This covers 9 sheets that contain sulfur. The electron affinity and minimum direct gap in the table were all obtained from LDA calculations in VASP. The structures themselves come from an earlier relaxation with PBE+D3(BJ), not with the method used here.

\begin{tabular}{lrrr}
\hline
crystal & form & electron affinity (eV) & minimum direct gap (eV) \\
\hline
Sn3Se2S4 & 2 layers & 5.541 & 1.076 \\
PtSnSe2S2 & 3 layers & 5.196 & 0.713 \\
PtS2 & 4 layers & 5.163 & 0.920 \\
PtSnS4 & single layer & 5.137 & 1.649 \\
InS & parallel, S over In & 5.053 & 1.264 \\
Sb2S3 & 3 layers & 4.508 & 1.249 \\
WMoS4 & 2 layers & 4.385 & 1.638 \\
ZnCdP2S6 & 2 layers & 4.377 & 2.277 \\
NbS2Cl2 & single layer & 4.259 & 1.584 \\
\hline
\end{tabular}

The minimum direct gap and the electron affinity tend to move in opposite directions here. Where the minimum direct gap is larger, the electron affinity is usually smaller. One exception is PtSnS4 compared with Sb2S3: the minimum direct gap of PtSnS4 is larger (1.649 eV against 1.249 eV), but its electron affinity is larger, at 5.137 eV against 4.508 eV.